For 7 crystals of space group Cm, the bulk modulus, band gap and maximum zone-centre phonon frequency without LO shift were calculated with PBEsol using the unnamed code. The results are collected in the following table. Mean atomic masses are included for reference. They follow from the formula and are not outputs of the calculations.

\begin{tabular}{lrrrr}
\hline
crystal & bulk modulus (GPa) & band gap (eV) & mean atomic mass (u) & max. phonon at Γ, no LO shift (cm⁻¹) \\
\hline
GaIn3Sb4 & 44.49 & 0.00 & 113 & 202.68 \\
SiGe8Sn & 64.33 & 0.00 & 73 & 375.02 \\
Ga4SbAs2P & 64.80 & 0.00 & 73 & 345.52 \\
Ga6SbAsP4 & 75.15 & 0.74 & 62 & 372.35 \\
Al7AsP6 & 84.72 & 1.36 & 32 & 436.63 \\
Sc2TiSiO7 & 146.99 & 4.13 & 25 & 991.20 \\
Sc2GaIn2N5 & 196.20 & 1.68 & 46 & 591.08 \\
\hline
\end{tabular}

Across the table, the mean atomic mass tends to decrease as the band gap increases, though not in every case. One departure from the trend concerns Sc2GaIn2N5 and Al7AsP6. With a band gap of 1.68 eV, Sc2GaIn2N5 lies above Al7AsP6 at 1.36 eV, but its mean atomic mass, 46 u, is higher than that of Al7AsP6, 32 u. The mean band gap is 0.25 eV for the 3 crystals that contain antimony and 1.79 eV for all other crystals in the table.